## Results of a calculation of band gap and effective electron mass for crystals that contain oxygen

We calculated the band gap and effective electron mass of 13 crystals that contain oxygen with r2SCAN+D3(BJ) as implemented in GPAW, and the table that follows reports the values obtained. The mean atomic mass in the table is not a result of the calculations but follows directly from the chemical formula.

| crystal | band gap (eV) | electron mass (mₑ) | mean atomic mass (u) |
|---|---|---|---|
| ZnSn7O8 (Pmm2) | 0.83 | 0.41 | 64.0 |
| MgCd2SnO4 (Amm2) | 0.86 | 0.38 | 54.0 |
| ZnCdSn2O4 (Imm2) | 0.98 | 2.55 | 59.9 |
| MgSnO3 (P4mm) | 1.98 | 0.25 | 38.2 |
| ZnCdH4O4 (P2/m) | 2.58 | 0.35 | 24.6 |
| MgHfO3 (P4mm) | 2.61 | 0.42 | 50.2 |
| Bi2BrClO2 (P4mm) | 2.72 | 0.37 | 94.2 |
| MgZrO3 (P4mm) | 2.86 | 0.46 | 32.7 |
| ZnH2O2 (P-3m1) | 3.19 | 0.36 | 19.9 |
| Ga2O3 (R-3c) | 3.41 | 0.24 | 37.5 |
| SrO (P4/nmm) | 4.18 | 0.41 | 51.8 |
| BaP2H4O4 (Ccce) | 5.50 | 0.72 | 24.3 |
| H2SO3 (P1) | 5.82 | 1.47 | 13.7 |

The band gap spans a range from 0.83 eV for ZnSn7O8 up to 5.82 eV for H2SO3. The mean atomic mass and the band gap broadly move in opposite directions, so that crystals whose mean atomic mass is higher usually have a smaller band gap.

An exception to the trend appears when SrO is compared with ZnCdH4O4. The mean atomic mass of SrO, 51.8 u, is higher than that of ZnCdH4O4, 24.6 u, and still its band gap is larger, 4.18 eV against 2.58 eV. ZnCdH4O4 and BaP2H4O4 have nearly the same mean atomic mass, 24.6 u and 24.3 u, but clearly different values of band gap, namely 2.58 eV and 5.50 eV. If only the 4 crystals that contain tin are considered, the average band gap is 1.16 eV, whereas the other crystals give an average of 3.65 eV.